### Calculated minimum direct gap, effective electron mass and effective hole mass of crystals that contain gallium

Listed here are 9 crystals that contain gallium together with their minimum direct gap, effective electron mass and effective hole mass. The calculations used mBJ as implemented in VASP. The crystal structures were relaxed beforehand with PBEsol. The mean atomic mass is not a calculated result. It follows from the formula.

```
crystal            minimum direct gap (eV)  electron mass (mₑ)  hole mass (mₑ)  mean atomic mass (u)
Al2GaF9 (P4/mmm)                     9.541               0.772            3.45                 24.56
YGaCu2O4 (P-3m1)                     1.951               0.571            4.90                 43.71
AlGa2N3 (P6_3mc)                     3.638               0.275            0.70                 34.74
Al3Ga4As7 (C2)                       2.039               0.121            0.24                 63.16
Al3Ga4As7 (P1)                       2.025               0.121            0.24                 63.16
Sc2GaInO6 (P-3m1)                    4.194               0.411            1.09                 37.04
NbGaO4 (Cmmm)                        2.651               0.902            2.04                 37.77
Al3Ga4N7 (R3m)                       3.431               0.289            0.78                 32.71
AlGaInSb3 (P3m1)                     0.511               0.064            0.13                 96.13
```

As a rule, the entries with a larger effective hole mass are also those with a larger effective electron mass. YGaCu2O4 and NbGaO4 go against this: YGaCu2O4 has the larger effective hole mass of the two (4.90 mₑ against 2.04 mₑ), yet its effective electron mass is smaller, 0.571 mₑ against 0.902 mₑ.

The mean effective hole mass is 2.68 mₑ among the 3 crystals that contain oxygen and 0.92 mₑ among the others. YGaCu2O4 and AlGaInSb3 mark the two ends of the range in effective hole mass, with 4.90 mₑ and 0.13 mₑ.